We report the work function, surface energy, mean nearest-neighbour distance and band gap of 13 films with (100) faces that contain oxygen. Every value results from a calculation with PBE in VASP 6.6.1.

```
crystal       crystal structure    film  work function (eV)  surface energy (J/m²)  mean nearest-neighbour distance (Å)  band gap (eV)
CuBiSeO(100)             P4/nmm   5.9 Å               3.989                    0.5                               2.3171            0.0
Sr4Bi2O(100)             I4/mmm  12.6 Å               2.928                    0.7                               2.8903            0.0
TiVO4(100)                 Cmmm   9.8 Å               5.957                    0.5                               1.8689            0.0
VO2(100)                 rutile   6.9 Å               5.768                    0.5                               1.8418            0.0
NbWO4(100)                 Cmmm   7.0 Å               5.125                    1.3                               1.9519            0.0
CoSbO4(100)               I-4m2   5.9 Å               5.602                    0.9                               1.8999            0.0
Sr2PdO3(100)               Immm   7.2 Å               2.462                    1.1                               2.1369            0.0
LaCuSbO(100)             P4/nmm   8.2 Å               2.895                    0.6                               2.4066            0.0
Sr2CuO3(100)               Immm   7.1 Å               2.578                    1.2                               2.0873            0.0
TaVO4(100)                 Cmmm   6.6 Å               4.492                    0.8                               1.8899            0.0
CoPdO2(100)                R-3m   7.2 Å               4.933                    1.0                               1.9089            0.0
PtIrO4(100)             P-42_1m   4.6 Å               6.441                    1.4                               1.9535            0.0
TiIrO4(100)               I-4m2   5.8 Å               5.668                    0.8                               1.9131            0.0
```

The table spans mean nearest-neighbour distance values between 1.8418 Å, for VO2(100), and 2.8903 Å, for Sr4Bi2O(100). A larger mean nearest-neighbour distance mostly goes with a smaller work function in this set. Compared with TaVO4(100), PtIrO4(100) has a larger mean nearest-neighbour distance (1.9535 Å against 1.8899 Å), yet a larger work function (6.441 eV against 4.492 eV), contrary to the trend.